# Band gap, volume per atom and density of crystals that contain chlorine

The table lists the band gap, volume per atom and density of 7 crystals that contain chlorine, calculated with PBEsol in VASP.

```
crystal      structure  band gap (eV)  volume per atom (Å³)  density (g/cm³)
KS3Cl              R3m          1.385                  27.9              2.0
Sr2Cu3Cl2O4     I4/mmm          0.000                  16.9              4.5
K2GaAuCl6        Fm-3m          0.000                  25.0              3.7
Ca3NCl3          Pm-3m          1.382                  21.6              2.6
Sr2CuCl2O2      I4/mmm          0.000                  17.2              4.7
EuCl2         fluorite          0.679                  26.5              4.7
KCl          rock salt          5.091                  30.5              2.0
```

In the table, KCl has the largest volume per atom, at 30.5 Å³, and Sr2Cu3Cl2O4 has the smallest volume per atom, at 16.9 Å³. The band gap and the volume per atom tend to rise together. Compare Ca3NCl3 with K2GaAuCl6: the band gap is 1.382 eV and 0.000 eV, so Ca3NCl3 has the larger band gap. The volume per atom of Ca3NCl3 (21.6 Å³) is nevertheless smaller than that of K2GaAuCl6 (25.0 Å³). With band gap values of 1.385 eV and 1.382 eV, KS3Cl and Ca3NCl3 are nearly alike in this respect, yet their volume per atom is 27.9 Å³ and 21.6 Å³, respectively. Averaged over the 3 crystals that contain potassium, the volume per atom is 27.8 Å³. Averaged over the others, it is 20.6 Å³.